Table of band gaps: crystals of space group Pm-3m

For 10 crystals of space group Pm-3m, the table shows band gaps. These are results of r2SCAN+D3(BJ) calculations run in GPAW 26.7.0. Relaxation of the structures was done first, with PBEsol. Mean atomic mass is not a calculated result. It follows from the formula.

| crystal | band gap (eV) | mean atomic mass (u) |
|---|---|---|
| Te | 0.000 | 127.6 |
| CsK3I4 | 4.420 | 94.7 |
| Se | 0.000 | 79.0 |
| Ba4SO3 | 2.172 | 78.7 |
| Sr3CaSe4 | 2.578 | 77.4 |
| K4Br3Cl | 5.287 | 53.9 |
| CsNa3Cl4 | 4.362 | 43.0 |
| Li8Te3S | 2.826 | 39.2 |
| S | 0.000 | 32.1 |
| Ca4SO3 | 3.368 | 30.0 |

For Se and Ba4SO3 the mean atomic mass is nearly equal, 79.0 u against 78.7 u, whilst the band gap is 0.000 eV against 2.172 eV. There is no clear relation between the mean atomic mass and the band gap in this table.